This table holds the band gaps of 8 crystals of space group Pnma that contain oxygen. The numbers come from WC calculations run in Quantum ESPRESSO. The crystal structures were relaxed beforehand with another method, PBEsol. Note the difference: the mean atomic mass is not computed. It is fixed by the formula. With WC, calculated band gaps usually fall below measured ones.

\begin{tabular}{lrr}
\hline
crystal & mean atomic mass (u) & band gap (eV) \\
\hline
NaNbO3 & 32.8 & 2.0 \\
TiO2 & 26.6 & 3.1 \\
LiMnPO4 & 22.4 & 2.1 \\
NaSbO3 & 38.5 & 1.5 \\
LiHgPO4 & 43.2 & 1.5 \\
K2SnO3 & 40.8 & 2.3 \\
NaTaO3 & 50.4 & 2.7 \\
VO2 & 27.6 & 0.0 \\
\hline
\end{tabular}

TiO2 has the largest band gap in the table, with 3.1 eV. VO2 has the smallest band gap, with 0.0 eV. We find no clear link between band gap and mean atomic mass in this data.